**Computed effective hole mass and band gap of crystals of four elements**

Each row holds one of 8 crystals of four elements. The columns give effective hole mass and band gap. The values come from calculations with LDA in PySCF 2.15.1. These calculations start from structures relaxed with PBEsol.

```
crystal             hole mass (mₑ)  band gap (eV)
Al2InAsP2 (P3m1)               0.2            1.3
Al2GaBN4 (Pm)                  0.7            3.7
ZrTiPb2O6 (P4mm)               0.5            1.7
Cs2AgPCl6 (Fm-3m)              0.3            0.6
Cs3BiSbBr9 (P3m1)              1.0            2.1
TlPbI2Br (P4/mmm)              0.1            0.9
Cs2AgAsCl6 (Fm-3m)             0.4            0.9
Cs2AgBiCl6 (Fm-3m)             0.4            1.4
```

Of the crystals in the table, Al2GaBN4 has the largest band gap, at 3.7 eV. The smallest band gap belongs to Cs2AgPCl6, at 0.6 eV. The table shows a tendency. As the band gap grows, the effective hole mass mostly grows as well.

The tendency fails for Al2InAsP2 and Cs2AgAsCl6. The band gap is 1.3 eV for Al2InAsP2 and 0.9 eV for Cs2AgAsCl6. The effective hole mass is 0.2 mₑ for Al2InAsP2 and 0.4 mₑ for Cs2AgAsCl6, so that of Al2InAsP2 is smaller. Averaged over the 3 crystals that contain silver, the band gap is 1.0 eV. Averaged over the others, it is 1.9 eV.